**Calculated densities of states near the Fermi level for crystals that contain sulfur**

This report covers 12 crystals that contain sulfur. Their densities of states near the Fermi level were obtained from HSE06+D3(BJ) calculations carried out with VASP 6.6.1. We did not relax the structures with the same method. They had been relaxed with r2SCAN+D3(BJ) before these calculations. The mean atomic mass in the table is not a result of the calculations but follows directly from the formula.

```
crystal            mean atomic mass (u)  DOS within 0.2 eV of the Fermi level (states/eV per atom)
VS6N2 (R3)                        30.15                                                      0.298
GeS2 (P6_3/mmc)                   45.58                                                      0.234
AsS (rock salt)                   53.49                                                      0.549
AsS (zinc blende)                 53.49                                                      0.521
VSb2S6 (R3)                       54.09                                                      0.291
TiWS4 (Cm)                        59.99                                                      0.225
ZrHfTaS6 (Cm)                     71.45                                                      0.212
WSnS4 (Cm)                        71.80                                                      0.169
Ta2MoSe4S2 (P3m1)                 93.09                                                      0.341
Ta2SnSe4S2 (P3m1)                 95.62                                                      0.370
Ta2WSe4S2 (P3m1)                 102.86                                                      0.342
TaPt2Se4S2 (P3m1)                105.68                                                      0.190
```

For this set of crystals there is no obvious connection between the mean atomic mass and the density of states near the Fermi level. AsS (rock salt) has the highest density of states near the Fermi level in the table, at 0.549 states/eV per atom, and WSnS4 has the lowest density of states near the Fermi level, at 0.169 states/eV per atom. For AsS (rock salt) the mean atomic mass is 53.49 u, for VSb2S6 it is 54.09 u, almost the same. Their density of states near the Fermi level, on the other hand, is 0.549 states/eV per atom and 0.291 states/eV per atom.

Whether a given crystal can be made is outside what these calculations reveal, and a few of those listed exist only on paper.